This entry collects the elastic constant C13 and volume per atom of 7 crystals that contain bismuth. All values come from PET-OMAD-S+D3(BJ) calculations run in UPET.

| crystal | structure | C13 (GPa) | volume per atom (Å³) |
|---|---|---|---|
| Li2BiPO6 | R3 | 11.69 | 9.87 |
| Li2VBiO6 | R3 | 18.76 | 10.49 |
| Li2BiAsO6 | R3 | 19.70 | 10.64 |
| Li2BiSbO6 | R3 | 24.63 | 11.43 |
| BiSbTeSe2 | R3m | 37.98 | 27.21 |
| Bi2TeSe | P3m1 | 42.37 | 29.45 |
| GaWBiO6 | P312 | 97.17 | 12.44 |

Crystals with a higher elastic constant C13 tend to have a larger volume per atom as well, though the trend is not strict. Compare GaWBiO6 with BiSbTeSe2. The former has the higher elastic constant C13, 97.17 GPa against 37.98 GPa, but its volume per atom is smaller, 12.44 Å³ against 27.21 Å³.

A mean elastic constant C13 of 18.70 GPa is found for the 4 crystals that contain lithium, compared with 59.17 GPa for all other entries. Going down the group, the elastic constant C13 rises without interruption, as the series Li2BiPO6 11.69 GPa, Li2BiAsO6 19.70 GPa, Li2BiSbO6 24.63 GPa shows. The highest elastic constant C13 in the set belongs to GaWBiO6 (97.17 GPa), and the lowest belongs to Li2BiPO6 (11.69 GPa).

The calculations leave open whether all of these crystals can be prepared, and some of them exist only as computed structures.